Calculations with PBE+D3(BJ) in VASP supply the minimum optical phonon frequency, density, maximum zone-centre phonon frequency without LO shift and volume per atom of 9 crystals of space group Cm, and these values make up the table below.

```
crystal   min. optical phonon at Γ (cm⁻¹)  density (g/cm³)  max. phonon at Γ, no LO shift (cm⁻¹)  volume per atom (Å³)
Al2BAsN4                             96.6            4.306                                910.78                   9.4
Al2GaBN4                            117.8            4.184                                903.68                   9.5
MgSn5O6                              41.2            5.729                                563.54                  17.2
Br2Cl3F3                             14.9            2.878                                527.82                  23.3
AlInS3                               43.5            3.818                                425.91                  20.7
As4Se3S3                             56.1            4.837                                324.44                  21.7
AlInTe3                              24.8            6.005                                296.35                  29.0
Sn4Se5S3                             58.4            5.422                                294.92                  24.7
HgSnSe2                              36.1            7.533                                207.12                  26.3
```

The highest minimum optical phonon frequency in the table belongs to Al2GaBN4 (117.8 cm⁻¹), the lowest to Br2Cl3F3 (14.9 cm⁻¹). A general tendency may be observed here: the higher the minimum optical phonon frequency, the smaller, as a rule, the volume per atom. The tendency does not hold in every case. Compare Sn4Se5S3 and MgSn5O6: the former has the higher minimum optical phonon frequency (58.4 cm⁻¹ against 41.2 cm⁻¹), but its volume per atom is larger (24.7 Å³ against 17.2 Å³). The tendency also fails for HgSnSe2 compared with Br2Cl3F3. The minimum optical phonon frequency of HgSnSe2 is higher, 36.1 cm⁻¹ as opposed to 14.9 cm⁻¹, yet HgSnSe2 has the larger volume per atom, 26.3 Å³ as against 23.3 Å³. Averaged over the 4 crystals that contain aluminium, the minimum optical phonon frequency is 70.7 cm⁻¹. For the remaining crystals the mean is 41.3 cm⁻¹.